## Crystals of space group P3m1: Debye temperature and mean nearest-neighbour distance

For 16 crystals of space group P3m1, the Debye temperature and mean nearest-neighbour distance were calculated with PET-MAD-S 1.6 using UPET, and the results are given below.

| crystal | elastic Debye temperature (K) | mean nearest-neighbour distance (Å) |
|---|---|---|
| Cd2HgTe3 | 120.50 | 2.838 |
| Hg4SeS3 | 147.08 | 2.582 |
| Cd4Hg2Te3Se3 | 148.24 | 2.719 |
| Cd8Te4SeS3 | 162.78 | 2.636 |
| GaIn2SbAs2 | 232.10 | 2.585 |
| Ti2AlAg | 246.07 | 2.805 |
| AlGa2SbAs2 | 307.67 | 2.486 |
| Al3Cu4Ag3 | 325.22 | 2.627 |
| TaVN | 407.41 | 2.070 |
| Al2AsP | 449.51 | 2.401 |
| YScGaN3 | 556.96 | 2.246 |
| Hf3Mo3C2N4 | 560.95 | 2.222 |
| HfTiCN | 570.93 | 2.199 |
| ScAl2InN4 | 591.95 | 1.962 |
| TiWCN | 659.88 | 2.154 |
| NbSi3C4 | 818.80 | 1.918 |

Crystals with a larger mean nearest-neighbour distance mostly have a lower Debye temperature. Ti2AlAg and Hg4SeS3 break the pattern. The mean nearest-neighbour distance is 2.805 Å for Ti2AlAg and 2.582 Å for Hg4SeS3, yet the Debye temperature of Ti2AlAg, 246.07 K, is higher than the 147.08 K of Hg4SeS3.

The Debye temperature of NbSi3C4, 818.80 K, is the highest value in the table, and that of Cd2HgTe3, 120.50 K, is the lowest. On average, the Debye temperature is 652.64 K for the 4 crystals that contain carbon and 307.96 K for the rest.